Crystals of space group R-3: volume per atom and band gap

For 6 crystals of space group R-3, the volume per atom and band gap were calculated with PBEsol using GPAW, and the results are given below.

```
crystal	volume per atom (Å³)	band gap (eV)
ZrTiTa12	17.9	0.000
Mg3WO6	10.9	3.293
LaZn2SbO6	13.4	2.758
NaMo6Se8	20.2	0.000
IrRu3Se8	17.4	0.000
CdSnF6	15.2	3.929
```

The band gap and the volume per atom tend to move in opposite directions: a larger band gap usually goes with a smaller volume per atom. CdSnF6 and Mg3WO6 break the pattern. The band gap is 3.929 eV for CdSnF6 and 3.293 eV for Mg3WO6, yet the volume per atom of CdSnF6, 15.2 Å³, is larger than the 10.9 Å³ of Mg3WO6.